Calculations with PBE in VASP supply the density of states near the Fermi level and substitution energy of the 15 point defects in crystals that contain silicon gathered in the following table.

```
crystal    crystal structure                                                               defect  DOS within 0.4 eV of the Fermi level (states/eV per atom)  substitution energy (eV)
ZrTi3Si4                  Pm  Na-doped, −2.4% biaxial strain in the (100) plane, cell of 32 atoms                                                      0.437                     3.443
CoNi3Si8                Cmmm                                           Au-doped, cell of 24 atoms                                                      0.270                     2.397
CoSi2               fluorite                                           Zn-doped, cell of 24 atoms                                                      0.263                     2.356
Ni4Si3Ge                  R3                                           Ag-doped, cell of 32 atoms                                                      0.437                     2.342
Si2GeSnC2              I-4m2                                           Bi-doped, cell of 30 atoms                                                      0.176                     2.166
LaIrSi3                 I4mm                                           Ba-doped, cell of 25 atoms                                                      0.316                     1.529
NbSiC2                  P3m1                                           As-doped, cell of 32 atoms                                                      0.311                     1.290
Pt3IrSi4                  Pm                                           In-doped, cell of 32 atoms                                                      0.234                     1.045
WSiC2                    R3m                                            B-doped, cell of 28 atoms                                                      0.403                     0.522
TaW2Si6                 C2/m                                           Mn-doped, cell of 27 atoms                                                      0.255                     0.410
VCo2Si6                P-3m1                                           As-doped, cell of 36 atoms                                                      0.446                     0.346
CoPtSi2               Pmc2_1                                           Fe-doped, cell of 32 atoms                                                      0.292                     0.290
Si3GeC2               Cmc2_1                                            N-doped, cell of 24 atoms                                                      0.204                     0.233
TiNbSi2                 Immm                                           Hf-doped, cell of 32 atoms                                                      0.542                     0.062
Li2ZnSi3                P3m1                                           In-doped, cell of 24 atoms                                                      0.159                    -0.012
```

Between In-doped Li2ZnSi3 and Hf-doped TiNbSi2 lies the full spread in density of states near the Fermi level, from 0.159 states/eV per atom to 0.542 states/eV per atom. Here the density of states near the Fermi level and the substitution energy appear to vary independently of each other.